## Crystals with the rock-salt structure: computed density, refractive index and lattice parameter a

Below are 8 crystals with the rock-salt structure with their density, refractive index and lattice parameter a. The values were calculated with PBEsol, using the unnamed plane-wave code.

```
crystal  density (g/cm³)  long-wavelength refractive index  a (Å)
TlI                 6.74                               2.6  6.884
BaSe                5.12                               2.3  6.548
TlBr                6.69                               2.3  6.559
BaS                 4.43                               2.2  6.332
TlCl                6.27                               2.2  6.333
CaO                 3.44                               2.0  4.767
MgO                 3.58                               1.8  4.214
CsF                 4.78                               1.6  5.955
```

The refractive index is highest for TlI (2.6) and lowest for CsF (1.6). Crystals with a higher refractive index mostly have a larger lattice parameter a as well, though not without exceptions. CaO and CsF go against this. The refractive index of CaO is higher (2.0 against 1.6), but its lattice parameter a is smaller (4.767 Å against 5.955 Å). Down one group, with the rest of the formula fixed, the refractive index rises at each step: TlCl 2.2, TlBr 2.3, TlI 2.6. The mean refractive index is 2.4 for the 3 crystals that contain thallium and 2.0 for the remainder.